Densities of states near the Fermi level for crystals of two elements

Below are densities of states near the Fermi level for 11 crystals of two elements. The values were computed with LDA (VWN), using FLEUR. Structures: relaxed with PBE prior to these calculations. Unlike the other values, the mean atomic mass is not computed. It is derived from the formula.

| crystal | mean atomic mass (u) | DOS within 0.2 eV of the Fermi level (states/eV per atom) |
|---|---|---|
| Ni2Ru3 (P-3m1) | 84.1 | 1.3 |
| GePb (R-3m) | 139.9 | 0.6 |
| TlSe (CsCl type) | 141.7 | 0.9 |
| Ga2Au (I4/mcm) | 112.1 | 0.3 |
| ZrCd2 (cubic Laves) | 105.3 | 1.4 |
| MoN (P6_3/mmc) | 55.0 | 0.4 |
| NbAg7 (Im-3m) | 106.0 | 1.6 |
| HfTa (Cmmm) | 179.7 | 1.7 |
| Re3B (Cmcm) | 142.4 | 0.6 |
| NbMo7 (Im-3m) | 95.6 | 0.6 |
| MnSi (P2_13) | 41.5 | 0.8 |

For these crystals, density of states near the Fermi level and mean atomic mass are not related in any evident way. Of the crystals listed, HfTa has the highest density of states near the Fermi level and Ga2Au the lowest.